## Computed maximum atomic spin moment and degree of spin polarisation near the Fermi level for crystals that contain ruthenium

We calculate the maximum atomic spin moment and degree of spin polarisation near the Fermi level of 11 crystals that contain ruthenium with SCAN, using VASP 6.6.1, and collect the values in the table below. A relaxation with PBE precedes these calculations and supplies the crystal structures. The formula alone fixes the mean atomic mass, so this column is not a calculated result.

| crystal | max. spin moment of an atom (μB) | mean atomic mass (u) | degree of spin polarisation (%) |
|---|---|---|---|
| Sr2RuSnO6 (C2/m) | 1.431 | 49.1 | 100.0 |
| Sr2NbRuO6 (I4/m) | 0.792 | 46.5 | 99.9 |
| Fe2NiRu (P4/mmm) | 3.183 | 67.9 | 39.1 |
| Ca2NbRuO6 (I4/m) | 0.798 | 37.0 | 99.6 |
| ScRuBi2O6 (R3) | 0.776 | 66.0 | 100.0 |
| BaRu2PbO6 (Imm2) | 1.352 | 64.3 | 98.5 |
| La2RuBiO6 (R3) | 0.789 | 68.4 | 100.0 |
| Fe2PtRu (P4/mmm) | 3.364 | 102.0 | 54.8 |
| Ba2NbRuO6 (Fm-3m) | 0.779 | 56.5 | 99.8 |
| CoRu (C2/m) | 1.656 | 80.0 | 8.8 |
| AlInCo4Ru2 (R-3m) | 1.747 | 72.5 | 11.1 |

A larger maximum atomic spin moment tends to go with a lower degree of spin polarisation near the Fermi level in this table. Sr2RuSnO6 departs from this tendency: its maximum atomic spin moment is larger than that of Ba2NbRuO6 (1.431 μB against 0.779 μB), yet its degree of spin polarisation near the Fermi level is higher (100.0 % against 99.8 %). Of all entries, Fe2PtRu reaches the largest maximum atomic spin moment (3.364 μB), while ScRuBi2O6 shows the smallest (0.776 μB).

Some of the crystals here exist only on paper, and calculations like these do not tell which of them can be made.